**Calculated band gap, volume per atom and density of crystals of two elements**

We list below the band gap, volume per atom and density of 9 crystals of two elements. None of these numbers is measured: all come from PBE calculations run in ABINIT 10.8.3.

```
crystal           band gap (eV)  volume per atom (Å³)  density (g/cm³)
MoAs2 (fluorite)           0.00                19.237             7.07
Al2O3 (P-3m1)              2.28                11.946             2.83
MgO (WC type)              3.01                10.016             3.34
GaN (rock salt)            0.54                 9.735             7.14
TiSi (Amm2)                0.00                14.684             4.29
In2Te3 (Imm2)              0.10                38.702             5.25
BN (Pnma)                  5.65                 6.785             3.04
TiO (P4/mmm)               0.00                16.666             3.18
BiTe3 (R3m)                0.00                33.453             7.34
```

If we compare two crystals, the one with the larger volume per atom will in most cases have the smaller band gap. One exception: In2Te3 has a larger volume per atom than TiSi (38.702 Å³ against 14.684 Å³), while its band gap is larger (0.10 eV against 0.00 eV). As a rule, PBE gives volumes a little above the measured values, and densities correspondingly a little below them.